Calculated band gap and maximum zone-centre phonon frequency without LO shift of crystals that contain oxygen

We calculate the band gap and maximum zone-centre phonon frequency without LO shift of 15 crystals that contain oxygen with LDA in VASP 6.6.1, and the table below gives the results. We take the mean atomic mass from the formula, not from the calculations.

```
crystal       structure  band gap (eV)  max. phonon at Γ, no LO shift (cm⁻¹)  mean atomic mass (u)
Ba2I2O             Ibam          2.594                                 397.9                   109
CeTeO      half-Heusler          0.781                                 192.6                    95
ScTaPb2O6        P4/mmm          1.867                                 783.7                    74
BaSrHf2O6         Fm-3m          3.591                                 866.1                    68
GaAgO2             P3m1          0.000                                 739.7                    52
BaCaSn2O6        P4/mmm          1.559                                 818.5                    51
YClO             P4/nmm          4.700                                 537.0                    47
SrCaSn2O6          Imm2          2.350                                 748.4                    46
GaCuO2         P6_3/mmc          1.187                                 779.9                    41
BaCaTi2O6         Fm-3m          1.756                                 828.4                    37
VSbO5              Amm2          0.276                                 971.1                    36
TaAlSi2O8         I-4m2          3.886                                1080.7                    33
Li2MoSnO6           R-3          2.440                                 849.2                    32
ZrTi3O8            P2/m          1.954                                 811.0                    30
Ca5ZnO6           P-3m1          3.522                                 571.1                    30
```

The band gap ranges from 0.000 eV for GaAgO2 to 4.700 eV for YClO. In this table, mean atomic mass and band gap show no clear relation.